### Computed densities of states near the Fermi level for a set of crystals of three elements

The densities of states near the Fermi level shown for these 9 crystals of three elements are calculated values, obtained with revPBE in SIESTA 5.4.2. The structures themselves come from an earlier relaxation with r2SCAN. No calculation is behind the mean atomic mass. The formula of each crystal determines it.

```
crystal,mean atomic mass (u),DOS within 0.2 eV of the Fermi level (states/eV per atom)
In3Ag3Bi2 (Pm),135.75,0.384
HfPtSi2 (Pmma),107.44,0.472
In3Sb2P (I4/mmm),103.16,0.586
RuMoN2 (P3m1),56.26,0.600
TiWGe (P-62m),101.45,0.854
Lu3Sc5Te (P-62m),97.48,1.125
BaTiGe (P4/nmm),85.94,1.198
Lu3Sc5Se (P-62m),92.07,1.210
Lu3Sc5S (P-62m),86.86,1.212
```

No other crystal in the table reaches the density of states near the Fermi level of Lu3Sc5S, 1.212 states/eV per atom, and none falls below that of In3Ag3Bi2, 0.384 states/eV per atom. Crystals with a higher density of states near the Fermi level tend to have a lower mean atomic mass.

The rule does not hold for every pair. Lu3Sc5Se has a higher density of states near the Fermi level than RuMoN2 (1.210 states/eV per atom against 0.600 states/eV per atom), yet a higher mean atomic mass (92.07 u against 56.26 u). Replacing one element, step by step, by the one below it in the same group lowers the density of states near the Fermi level throughout: Lu3Sc5S 1.212 states/eV per atom, Lu3Sc5Se 1.210 states/eV per atom, Lu3Sc5Te 1.125 states/eV per atom.